For 19 crystals that contain iodine, the table gives the mean nearest-neighbour distance, shear modulus, formation energy and transverse speed of sound obtained from PBEsol calculations in Quantum ESPRESSO 7.5.

| crystal | structure | mean nearest-neighbour distance (Å) | shear modulus (GPa) | formation energy (eV/atom) | transverse speed of sound (km/s) |
|---|---|---|---|---|---|
| Li4H3I | Pm-3m | 2.4953 | 19 | -0.351 | 3.02 |
| Na4IF3 | Pm-3m | 2.7102 | 16 | -2.037 | 2.32 |
| Ca3AsI3 | Pm-3m | 3.0699 | 21 | -1.595 | 2.23 |
| Li4HI3 | Pm-3m | 2.8519 | 16 | -0.981 | 2.07 |
| MgAlSe2I | P2/m | 2.5932 | 17 | -0.738 | 2.03 |
| K2IBrO6 | R3m | 1.9824 | 15 | -0.878 | 2.02 |
| Na4IBr3 | Pm-3m | 3.0371 | 11 | -1.599 | 1.80 |
| CsSr2AsI2 | P-6m2 | 3.3420 | 13 | -1.477 | 1.69 |
| CuI | wurtzite | 2.5649 | 17 | -0.275 | 1.65 |
| Cs2IBrO6 | Cm | 2.0398 | 12 | -0.914 | 1.61 |
| Cu3AgI4 | P-43m | 2.6058 | 13 | -0.286 | 1.45 |
| In2IBr | C2/m | 3.1073 | 10 | -0.668 | 1.35 |
| Cs4I3Br | Im-3m | 3.8519 | 8 | -1.752 | 1.32 |
| Rb4I3F | Pm-3m | 3.5447 | 6 | -1.764 | 1.32 |
| In2IBr | Amm2 | 3.0860 | 10 | -0.658 | 1.31 |
| Rb2IBr | P4/mmm | 3.5440 | 6 | -1.747 | 1.30 |
| Cu2HgI4 | I-42m | 2.6117 | 10 | -0.383 | 1.24 |
| Li2AgI3 | Cmc2_1 | 2.7478 | 5 | -1.031 | 1.08 |
| CsRbPtI6 | F-43m | 2.9593 | 6 | -1.020 | 1.05 |

Where the shear modulus is higher, the transverse speed of sound is usually higher too. With a shear modulus of 10 GPa, Cu2HgI4 exceeds Rb4I3F (6 GPa) in this respect, yet the transverse speed of sound of Cu2HgI4, 1.24 km/s, is lower than that of Rb4I3F, 1.32 km/s. On average, the transverse speed of sound is 1.22 km/s for the 3 crystals that contain rubidium and 1.76 km/s for the rest. Among these crystals, Li4H3I has the highest transverse speed of sound, at 3.02 km/s, while CsRbPtI6 has the lowest, at 1.05 km/s. It remains open from calculations of this kind whether all these crystals can be made, since some exist only on paper.